### Band gap, ionisation energy, electron affinity and mean nearest-neighbour distance for films that contain oxygen

For 13 films that contain oxygen, the table reports band gap, ionisation energy, electron affinity and mean nearest-neighbour distance. All entries come from HSE06 calculations run in the unnamed plane-wave code.

```
crystal,crystal structure,film,band gap (eV),ionisation energy (eV),electron affinity (eV),mean nearest-neighbour distance (Å)
Ba3ZnN2O(110),P4/mmm,14.4 Å,1.257,2.806,1.5,2.265
GeO2(10-11),P3_121,10.3 Å,2.422,8.598,6.2,1.702
Zn2GaNO2(100),Cmc2_1,14.4 Å,2.770,6.281,3.5,1.915
GaBiO3(001),Pcca,19.8 Å,3.048,5.424,2.4,1.901
CuScO2(11-20),R-3m,8.0 Å,3.493,4.921,1.4,1.882
Ag2SO3(001),P2_1/c,4.7 Å,3.613,6.524,2.9,1.735
Sr2SnO4(110),Cmce,10.4 Å,3.792,6.033,2.2,2.129
Ba2ZrO4(100),I4/mmm,8.3 Å,3.796,4.612,0.8,2.216
MgGeO3(10-11),R-3,12.3 Å,4.289,7.056,2.8,1.858
NbGaO4(001),P2/c,12.4 Å,4.291,7.904,3.6,1.888
ZnSiO3(11-20),R-3,4.8 Å,4.561,7.951,3.4,1.756
ZnMoO4(001),P2/c,4.9 Å,4.938,8.922,4.0,1.777
BaMoO4(001),I4_1/a,12.6 Å,5.613,7.979,2.4,1.921
```

Values of electron affinity range from 0.8 eV for Ba2ZrO4(100) up to 6.2 eV for GeO2(10-11). As a rule, though not always, the entries with a higher ionisation energy also show a larger electron affinity. BaMoO4(001) and Zn2GaNO2(100) run against this tendency: BaMoO4(001) has the higher ionisation energy of the two (7.979 eV against 6.281 eV), yet its electron affinity is smaller (2.4 eV against 3.5 eV).